The table below lists the mean nearest-neighbour distances of 13 crystals of three elements, calculated at the PET-MAD-S 1.6 level with UPET 0.3.1. The mean atomic mass requires no calculation, as it is fixed by the chemical formula.

```
crystal  structure  mean atomic mass (u)  mean nearest-neighbour distance (Å)
HfPtGe2     Pmn2_1                 129.7                               2.6251
CaPbTe2     P4/mmm                 125.6                               3.2292
CoAuAs2      P-3m1                 101.4                               2.4554
Sr3PbO       Pm-3m                  97.2                               2.7980
RbK2Bi     Heusler                  93.2                               3.7472
MgPbS2         R3m                  73.9                               2.5503
Y3GaC        Pm-3m                  69.7                               2.6238
BaW6O18       P6mm                  61.1                               1.9413
TiNbSi2       Immm                  49.2                               2.5795
Ga7InN8       Cmmm                  44.7                               2.0785
MgSc2S4     spinel                  34.6                               2.4898
MgGeO3        C2/m                  29.0                               1.7988
Ca2MgF6      P-3m1                  24.3                               2.2044
```

- The mean nearest-neighbour distance and the mean atomic mass tend to increase together, so that crystals whose mean nearest-neighbour distance is larger mostly show a higher mean atomic mass.
- For Y3GaC and CoAuAs2 the tendency does not hold. With 2.6238 Å, the mean nearest-neighbour distance of Y3GaC is larger than the 2.4554 Å of CoAuAs2, yet its mean atomic mass, 69.7 u, is lower than 101.4 u.
- Another case of this kind is RbK2Bi, whose mean nearest-neighbour distance of 3.7472 Å exceeds the 2.6251 Å of HfPtGe2, yet whose mean atomic mass of 93.2 u is lower than the corresponding 129.7 u.
- Among the crystals in the table, RbK2Bi has the largest mean nearest-neighbour distance (3.7472 Å), whereas MgGeO3 has the smallest (1.7988 Å).